Calculations with PET-MAD-S 1.6+D3(BJ) in UPET provided the volume per atom and density for the 11 crystals that contain oxygen in the following table.

| crystal | structure | volume per atom (Å³) | density (g/cm³) |
|---|---|---|---|
| HgSO4 | F-43m | 24.60 | 3.337 |
| Al2O3 | Pbcn | 8.25 | 4.102 |
| SrO2 | I4/mmm | 13.79 | 4.801 |
| MgZn3O4 | P-43m | 11.68 | 5.055 |
| ScGaO3 | R3c | 10.55 | 5.120 |
| ZnO | P4_2/mnm | 12.18 | 5.547 |
| ZnO | P6_3mc | 11.67 | 5.788 |
| Sr2CaWO6 | Fm-3m | 13.94 | 5.899 |
| LiRhO2 | R-3m | 9.16 | 6.427 |
| SrHfO3 | P4/mbm | 13.57 | 7.686 |
| PdO | P4_2/mmc | 12.35 | 8.227 |

Among these crystals, the highest density belongs to PdO, at 8.227 g/cm³, and the lowest to HgSO4, at 3.337 g/cm³. Sorting the entries by volume per atom gives no recognizable pattern in the density.

Density equals the mean atomic mass divided by the volume per atom. With mass in u and volume in Å³, multiplying by 1.6605 gives g/cm³. For SrO2 and SrHfO3, the volume per atom is nearly identical (13.79 Å³, 13.57 Å³), while the density is 4.801 g/cm³ and 7.686 g/cm³ respectively.